### Results for crystals of space group P6_3/mmc: effective hole mass, effective electron mass, mean nearest-neighbour distance and maximum zone-centre phonon frequency without LO shift

For 10 crystals of space group P6_3/mmc, the effective hole mass, effective electron mass, mean nearest-neighbour distance and maximum zone-centre phonon frequency without LO shift were calculated with LDA in SIESTA. The values are collected in the following table.

<table>
<tr><th>crystal</th><th>hole mass (mₑ)</th><th>electron mass (mₑ)</th><th>mean nearest-neighbour distance (Å)</th><th>max. phonon at Γ, no LO shift (cm⁻¹)</th></tr>
<tr><td>MoSe2</td><td>0.894</td><td>0.521</td><td>2.5278</td><td>352</td></tr>
<tr><td>ScInS3</td><td>0.253</td><td>1.033</td><td>2.4978</td><td>424</td></tr>
<tr><td>Si</td><td>0.264</td><td>0.272</td><td>2.3450</td><td>515</td></tr>
<tr><td>WSe2</td><td>0.796</td><td>0.440</td><td>2.5336</td><td>307</td></tr>
<tr><td>LiNbO2</td><td>0.606</td><td>1.584</td><td>2.0914</td><td>721</td></tr>
<tr><td>MoTe2</td><td>1.308</td><td>0.446</td><td>2.7127</td><td>294</td></tr>
<tr><td>NaTaO2</td><td>0.606</td><td>1.167</td><td>2.1632</td><td>685</td></tr>
<tr><td>InS</td><td>0.216</td><td>0.114</td><td>2.5171</td><td>302</td></tr>
<tr><td>LiYO2</td><td>1.278</td><td>0.493</td><td>1.8915</td><td>912</td></tr>
<tr><td>Na3Sb</td><td>0.214</td><td>0.075</td><td>3.0530</td><td>207</td></tr>
</table>

With 1.584 mₑ, the effective electron mass of LiNbO2 is the largest in the table. That of Na3Sb, 0.075 mₑ, is the smallest. The table shows a tendency for the effective electron mass to be larger in crystals whose maximum zone-centre phonon frequency without LO shift is higher. The comparison of Si with MoSe2 departs from the trend: the maximum zone-centre phonon frequency without LO shift is 515 cm⁻¹ for Si and 352 cm⁻¹ for MoSe2, but the effective electron mass is 0.272 mₑ and 0.521 mₑ, so Si has the smaller value. A further exception is LiYO2 against ScInS3: its maximum zone-centre phonon frequency without LO shift is higher (912 cm⁻¹ against 424 cm⁻¹), yet its effective electron mass is smaller (0.493 mₑ against 1.033 mₑ).